**Data on mean nearest-neighbour distance and surface energy for films that contain indium**

For 11 films that contain indium, the table reports mean nearest-neighbour distance and surface energy. All entries come from PET-MAD-S 1.6 calculations run in UPET.

```
crystal           crystal structure   film  mean nearest-neighbour distance (Å)  surface energy (J/m²)
InAuSb2(11-20)                  R3m  6.8 Å                                2.687                   0.34
GaInSe2(110)                 P4/mmm  5.8 Å                                2.680                   0.21
AlIn4Sb3As2(010)                 Cm  4.5 Å                                2.594                   0.45
AlIn2As3(010)                  Imm2  6.3 Å                                2.537                   0.67
Al2In3As5(11-20)                R3m  6.3 Å                                2.532                   0.68
AlIn4P5(11-20)                  R3m  6.1 Å                                2.469                   0.80
In3As2N(100)                  I-4m2  4.1 Å                                2.341                   0.46
AlGa2InP4(010)                   Cm  3.9 Å                                2.317                   0.64
ScInN2(001)                I4_1/amd  9.1 Å                                2.224                   1.15
InGaZnO4(11-20)                 R3m  6.6 Å                                1.932                   1.22
InCuO2(11-20)                  R-3m  8.3 Å                                1.898                   1.09
```

Mean nearest-neighbour distance and surface energy tend to move in opposite directions here: where the mean nearest-neighbour distance is larger, the surface energy is usually lower. Consider AlIn2As3(010) and In3As2N(100). Although the mean nearest-neighbour distance of AlIn2As3(010) is larger (2.537 Å against 2.341 Å), its surface energy is higher: 0.67 J/m² against 0.46 J/m². The comparison of Al2In3As5(11-20) with AlGa2InP4(010) runs against the tendency too: mean nearest-neighbour distance is 2.532 Å for Al2In3As5(11-20) and 2.317 Å for AlGa2InP4(010), so Al2In3As5(11-20) has the larger mean nearest-neighbour distance, but surface energy is 0.68 J/m² for Al2In3As5(11-20) and 0.64 J/m² for AlGa2InP4(010), which makes it higher for Al2In3As5(11-20).